Calculated mean nearest-neighbour distance, minimum optical phonon frequency and elastic constant C44 of crystals of three elements

For 14 crystals of three elements, the mean nearest-neighbour distance, minimum optical phonon frequency and elastic constant C44 were calculated with EAM, using LAMMPS, and are collected in the table.

```
crystal            mean nearest-neighbour distance (Å)  min. optical phonon at Γ (cm⁻¹)  C44 (GPa)
NiCu3Pt (P3m1)                                  2.3899                             81.8       18.5
Cu2AgPt (I4/mmm)                                2.6365                            109.2       78.1
Co9PdPt2 (P4/mmm)                               2.5575                             74.0       89.2
Co2NiAg (P4mm)                                  2.5255                             97.8       71.4
Ta2Co9Mo (R3m)                                  2.5550                             81.5       52.9
Fe2Co2Ni (I4mm)                                 2.4489                            165.0      121.3
Fe2CoNi (R-3m)                                  2.5143                             80.7       42.3
Co2Ni5Pt (P4/mmm)                               2.4917                            112.8      107.7
Fe2CoNi5 (P4/mmm)                               2.5037                            112.3      113.2
FeNi6Pt (P4/mmm)                                2.4892                            117.2      116.4
Co2CuAg (P3m1)                                  2.5335                             60.8       34.1
Cu2AgAu (P4/mmm)                                2.6997                             91.6       61.7
Cu2AgAu (I4/mmm)                                2.7027                            100.8       60.4
Fe2PdPt (I4/mmm)                                2.6188                            105.0       91.5
```

The elastic constant C44 is highest for Fe2Co2Ni and lowest for NiCu3Pt, with values of 121.3 GPa and 18.5 GPa respectively. In general, the elastic constant C44 is higher where the minimum optical phonon frequency is higher. Not all crystals follow this pattern. For Cu2AgAu (I4/mmm), the minimum optical phonon frequency is 100.8 cm⁻¹ and thus higher than the 74.0 cm⁻¹ of Co9PdPt2, while the elastic constant C44 of Cu2AgAu (I4/mmm) (60.4 GPa) is lower than that of Co9PdPt2 (89.2 GPa). Against the tendency as well, an elastic constant C44 of 18.5 GPa is computed for NiCu3Pt, which is lower than the 42.3 GPa of Fe2CoNi, although the minimum optical phonon frequency of NiCu3Pt (81.8 cm⁻¹) is higher than that of Fe2CoNi (80.7 cm⁻¹). Averaged over the 5 crystals that contain copper, the elastic constant C44 is 50.6 GPa. The remaining crystals average 89.5 GPa.